**Crystals of space group Cm that contain selenium: band gaps**

The calculations used LDA as implemented in Quantum ESPRESSO. They were carried out for 9 crystals of space group Cm that contain selenium. The table gives the resulting band gaps. Before these calculations, all structures were relaxed with r2SCAN. Unlike the other columns, the mean atomic mass is fixed by the formula.

```
crystal        mean atomic mass (u)  band gap (eV)
Zn4CdSeS4                      58.1           1.32
Zn2SeS                         60.4           1.40
Cd2SeS                         84.0           0.51
NaLi2TaSe3S                    60.8           2.61
IrTeSe                        132.9           0.00
Zn3Hg5Se4S4                   102.7           0.00
Hg2SeS                        128.1           0.00
Ge3Sb2Te3SeS2                  89.8           0.34
Ge3Sb2Te3Se2S                  94.0           0.37
```

The mean atomic mass and the band gap tend to move in opposite directions. This holds for most entries. NaLi2TaSe3S and Zn4CdSeS4 go against this tendency. NaLi2TaSe3S has the higher mean atomic mass, 60.8 u against 58.1 u. Yet its band gap is larger, 2.61 eV against 1.32 eV. The series Zn2SeS 1.40 eV, Cd2SeS 0.51 eV, Hg2SeS 0.00 eV follows one group of the periodic table downward. Each step lowers the band gap. The mean atomic mass is almost equal for Zn2SeS and NaLi2TaSe3S, at 60.4 u and 60.8 u. The band gap is not. It is 1.40 eV for Zn2SeS and 2.61 eV for NaLi2TaSe3S.